In this exercise we examine 13 crystals that contain iron. The table reports their net spin moment per atom and degree of spin polarisation near the Fermi level, each calculated with PBE as implemented in GPAW 26.7.0. The structures on which these results rest had been relaxed with rev-vdW-DF2 beforehand.

\begin{tabular}{lrr}
\hline
crystal & net moment per atom (μB) & degree of spin polarisation (\%) \\
\hline
FeBr2 (CdI2 type) & 1.333 & 100.00 \\
FeCl2 (R-3m) & 1.333 & 100.00 \\
FeCl2 (fluorite) & 1.333 & 100.00 \\
FeCl2 (P-3m1) & 1.333 & 100.00 \\
FeCl2 (CdI2 type) & 1.333 & 100.00 \\
ZnFeSe2 (P-4m2) & 0.985 & 84.31 \\
FeCuTeO (P4/nmm) & 0.896 & 56.32 \\
FeNiSe2 (P-4m2) & 0.391 & 54.80 \\
TaFeTe4 (P2/m) & 0.112 & 35.89 \\
NbFeTe4 (P2/m) & 0.116 & 31.92 \\
Fe2PCl (P4mm) & 1.083 & 23.92 \\
FeSbSe4 (P-6m2) & 0.313 & 23.40 \\
TaFeSe4 (P-6m2) & 0.264 & 12.68 \\
\hline
\end{tabular}

A larger net spin moment per atom is generally accompanied by a higher degree of spin polarisation near the Fermi level in this table. One exception is Fe2PCl. Its net spin moment per atom of 1.083 μB exceeds the 0.391 μB of FeNiSe2, while its degree of spin polarisation near the Fermi level, at 23.92 %, is lower than that of FeNiSe2, at 54.80 %. Averaged over the 5 crystals that contain chlorine, the net spin moment per atom is 1.283 μB. For the remaining crystals the mean is 0.551 μB.